# Results for crystals of three elements: maximum zone-centre phonon frequency without LO shift, mean nearest-neighbour distance and density

The maximum zone-centre phonon frequency without LO shift, mean nearest-neighbour distance and density given here for 12 crystals of three elements were obtained by calculation, with MACE-MPA-0 as the method and MACE as the code.

```
crystal,structure,"max. phonon at Γ, no LO shift (cm⁻¹)",mean nearest-neighbour distance (Å),density (g/cm³)
KNaSe,half-Heusler,147,3.1727,2.4
ZnSiCl6,R-3,323,2.2845,2.9
ZrSi6C7,R3m,853,1.9166,3.6
AlBSb2,P-4m2,408,2.4240,4.9
Ti3TaO8,P2/m,683,1.9650,5.6
Al2GaCo3,P4/mmm,359,2.4751,7.1
ZrHfSi2,Pmc2_1,355,2.5763,7.8
Ru8Si7Ge,Cm,383,2.4610,8.0
Zr3Hf2C5,R-3m,663,2.3418,8.8
CaPt3O6,Cmmm,578,2.0547,9.7
Lu2BiAs,R-3m,170,2.9254,10.0
PdPt5Ge3,Amm2,236,2.5152,15.3
```

No clear connection between the density and the mean nearest-neighbour distance can be seen in these results. Looking at the density column, PdPt5Ge3 stands at the top with 15.3 g/cm³, whereas KNaSe, at 2.4 g/cm³, has the lowest density of the table.